# Computed values of heat capacity at 300 K and density across crystals of space group Fd-3m

The table below lists the heat capacity at 300 K and density of 8 crystals of space group Fd-3m, calculated with PBEsol in Quantum ESPRESSO.

| crystal | isobaric heat capacity at 300 K (J/(K·mol of atoms)) | density (g/cm³) |
|---|---|---|
| LiAl | 22.3 | 1.791 |
| HfS2 | 22.8 | 6.010 |
| LiZn | 23.1 | 4.352 |
| LiGa | 23.2 | 4.385 |
| NbW | 24.1 | 14.018 |
| LiCd | 24.1 | 5.496 |
| Nb | 24.4 | 8.459 |
| TaW | 24.5 | 18.408 |

There is a general tendency for the density to be higher in crystals with a higher heat capacity at 300 K. Not every pair follows the trend, however. LiGa has a higher heat capacity at 300 K than HfS2, with 23.2 J/(K·mol of atoms) compared with 22.8 J/(K·mol of atoms), but its density of 4.385 g/cm³ is lower than the 6.010 g/cm³ of HfS2. Averaged over the 4 crystals that contain lithium, the heat capacity at 300 K is 23.2 J/(K·mol of atoms). For the others, the average is 23.9 J/(K·mol of atoms).